The table contains 11 crystals of space group P4/mmm together with their linear thermal expansion coefficient at 300 K and elastic constant C11, which were calculated with PET-OMAD-S in UPET.

| crystal | linear thermal expansion at 300 K (×10⁻⁶/K) | C11 (GPa) |
|---|---|---|
| Al2RhIr | 8.82 | 328.78 |
| AlCuRh2 | 10.58 | 338.94 |
| CuIr | 12.67 | 358.25 |
| CoRuSi2 | 11.72 | 361.28 |
| TiRu6Mo | 8.63 | 383.58 |
| AlCuIr2 | 9.68 | 396.17 |
| Zr2CN | 6.14 | 427.07 |
| ZrNbC2 | 6.55 | 441.99 |
| ZrTaCN | 5.73 | 466.71 |
| TiTa3C4 | 5.27 | 508.10 |
| IrRu | 6.56 | 706.25 |

The highest elastic constant C11 in the table was found for IrRu, at 706.25 GPa, while the lowest elastic constant C11 was that of Al2RhIr, at 328.78 GPa. I found that a larger linear thermal expansion coefficient at 300 K usually went together with a lower elastic constant C11. An exception to this was CoRuSi2: its linear thermal expansion coefficient at 300 K (11.72 ×10⁻⁶/K) was larger than that of Al2RhIr (8.82 ×10⁻⁶/K), but its elastic constant C11 (361.28 GPa) was higher than that of Al2RhIr (328.78 GPa). With a linear thermal expansion coefficient at 300 K of 6.55 ×10⁻⁶/K, ZrNbC2 was almost level with IrRu, which had 6.56 ×10⁻⁶/K. The elastic constant C11 of the two, however, was 441.99 GPa and 706.25 GPa, a clear difference.